### Band gap and mean nearest-neighbour distance for a set of crystals that contain indium

The band gap and mean nearest-neighbour distance given here for 7 crystals that contain indium were calculated, with HSE06 as the method and the unnamed code as the code. No calculation was needed for the mean atomic mass, which is given by the formula.

<table>
<tr><th>crystal</th><th>band gap (eV)</th><th>mean atomic mass (u)</th><th>mean nearest-neighbour distance (Å)</th></tr>
<tr><td>ScIn3C3 (P6_3/mmc)</td><td>1.11</td><td>60.78</td><td>2.269</td></tr>
<tr><td>Ga7In (I4/mmm)</td><td>0.00</td><td>75.36</td><td>2.939</td></tr>
<tr><td>Ga4InP5 (R3m)</td><td>2.01</td><td>54.86</td><td>2.379</td></tr>
<tr><td>InAu2Sn (P-6m2)</td><td>0.00</td><td>156.87</td><td>2.831</td></tr>
<tr><td>La2ScInO6 (C2/m)</td><td>5.74</td><td>53.36</td><td>2.145</td></tr>
<tr><td>Sc2InN3 (I4/mmm)</td><td>1.57</td><td>41.13</td><td>2.227</td></tr>
<tr><td>YIn3C3 (P6_3/mmc)</td><td>1.10</td><td>67.06</td><td>2.309</td></tr>
</table>

The mean nearest-neighbour distance ranges from 2.145 Å for La2ScInO6 to 2.939 Å for Ga7In. The mean nearest-neighbour distance and the mean atomic mass broadly follow each other in this table: where one is larger, the other is mostly higher. Compare Ga7In and InAu2Sn: Ga7In has a larger mean nearest-neighbour distance, 2.939 Å against 2.831 Å, and still its mean atomic mass of 75.36 u is lower than the 156.87 u of InAu2Sn.